The table lists the calculated formation energy and band gap of 7 crystals that contain oxygen, obtained with PBE in VASP 6.6.1. The column of mean atomic mass comes from the formula, not from the calculations.

```
crystal    structure  formation energy (eV/atom)  mean atomic mass (u)  band gap (eV)
Nb2Cd2O7       Fd-3m                      -2.140                  47.5          1.979
Ti2SiPbO6     P4/mmm                      -2.042                  42.7          1.722
Zr3TiO8       I4/mmm                      -3.207                  37.5          1.706
AlInO3          Imma                      -2.204                  38.0          1.692
Al2FeRuO6       C2/m                      -1.097                  30.7          0.000
InNiO3      P6_3/mmc                      -1.133                  44.3          0.000
ScFe2RuO6         R3                      -1.682                  35.4          0.000
```

As a tendency, a lower formation energy is found together with a larger band gap. One exception is Nb2Cd2O7, whose band gap (1.979 eV) is larger than that of Zr3TiO8 (1.706 eV) while its formation energy (-2.140 eV/atom) is higher than that of Zr3TiO8 (-3.207 eV/atom). With almost equal band gap (1.706 eV vs. 1.692 eV), Zr3TiO8 and AlInO3 still differ clearly in formation energy (-3.207 eV/atom vs. -2.204 eV/atom). Calculations of this kind do not establish that each of these crystals can be prepared, and some are purely hypothetical.